The table lists the minimum direct gap and ionisation energy of 9 films with (11-20) faces, calculated with HSE06 in the unnamed code. The crystal structures were relaxed beforehand with PBE.

```json
[
  {"crystal": "RbTlSnF6(11-20)", "crystal structure": "P3m1", "film": "9.3 Å", "minimum direct gap (eV)": 6.215, "ionisation energy (eV)": 8.67},
  {"crystal": "ScInO3(11-20)", "crystal structure": "R3c", "film": "5.5 Å", "minimum direct gap (eV)": 3.259, "ionisation energy (eV)": 7.43},
  {"crystal": "Al5P3N2(11-20)", "crystal structure": "R3m", "film": "3.6 Å", "minimum direct gap (eV)": 2.838, "ionisation energy (eV)": 6.08},
  {"crystal": "Al2Ga3AsP4(11-20)", "crystal structure": "R3m", "film": "7.9 Å", "minimum direct gap (eV)": 2.297, "ionisation energy (eV)": 5.91},
  {"crystal": "Zn3GeO4(11-20)", "crystal structure": "R3m", "film": "8.5 Å", "minimum direct gap (eV)": 2.190, "ionisation energy (eV)": 6.07},
  {"crystal": "Cd5Te4Se(11-20)", "crystal structure": "R3m", "film": "9.2 Å", "minimum direct gap (eV)": 2.092, "ionisation energy (eV)": 5.90},
  {"crystal": "Cd2Hg2SeS3(11-20)", "crystal structure": "P3m1", "film": "10.7 Å", "minimum direct gap (eV)": 2.076, "ionisation energy (eV)": 6.18},
  {"crystal": "Sn4PbTe2S3(11-20)", "crystal structure": "R3m", "film": "8.6 Å", "minimum direct gap (eV)": 1.463, "ionisation energy (eV)": 4.82},
  {"crystal": "In4CdAs4S(11-20)", "crystal structure": "R3m", "film": "6.5 Å", "minimum direct gap (eV)": 1.408, "ionisation energy (eV)": 5.40}
]
```

With 8.67 eV, the ionisation energy of RbTlSnF6(11-20) is the highest in the table. The ionisation energy of Sn4PbTe2S3(11-20), 4.82 eV, is the lowest. Crystals with a higher ionisation energy tend to have a larger minimum direct gap as well, though not without exception. Not every pair follows the tendency. Cd2Hg2SeS3(11-20) has the higher ionisation energy (6.18 eV, compared with 5.91 eV for Al2Ga3AsP4(11-20)), yet its minimum direct gap is smaller (2.076 eV, compared with 2.297 eV). Among the crystals, 3 contain sulfur. Their mean ionisation energy is 5.47 eV, while the other crystals have a mean of 6.68 eV.